# Films with (11-20) faces: minimum direct gap, electron affinity and ionisation energy

The table covers 6 films with (11-20) faces. Their minimum direct gap, electron affinity and ionisation energy were not measured but calculated, using MS2 as implemented in GPAW. The structures used here had first been relaxed with r2SCAN.

| crystal | crystal structure | film | minimum direct gap (eV) | electron affinity (eV) | ionisation energy (eV) |
|---|---|---|---|---|---|
| Ba2Li2CS(11-20) | P-6m2 | 8.3 Å | 0.279 | 2.018 | 2.293 |
| SiGe3(11-20) | R3m | 9.9 Å, H-capped | 1.331 | 3.343 | 4.673 |
| In2SbAs(11-20) | P3m1 | 4.4 Å | 1.607 | 3.649 | 5.255 |
| AlGa4As5(11-20) | R3m | 8.1 Å | 1.701 | 4.047 | 5.258 |
| SiGe(11-20) | wurtzite | 5.9 Å, H-capped | 2.942 | 2.746 | 5.348 |
| Al2GaAs3(11-20) | P3m1 | 8.0 Å | 1.661 | 4.116 | 5.499 |

At the two ends of the range of ionisation energy stood Al2GaAs3(11-20) with 5.499 eV and Ba2Li2CS(11-20) with 2.293 eV. In most pairs of crystals, the one with the higher ionisation energy also had the larger minimum direct gap. Not every pair followed it. Al2GaAs3(11-20) had a higher ionisation energy than AlGa4As5(11-20) (5.499 eV against 5.258 eV), but a minimum direct gap of 1.661 eV, which was smaller than the 1.701 eV of AlGa4As5(11-20). Averaged over the 3 crystals that contain arsenic, the ionisation energy was 5.337 eV. For the remaining crystals the mean was 4.105 eV.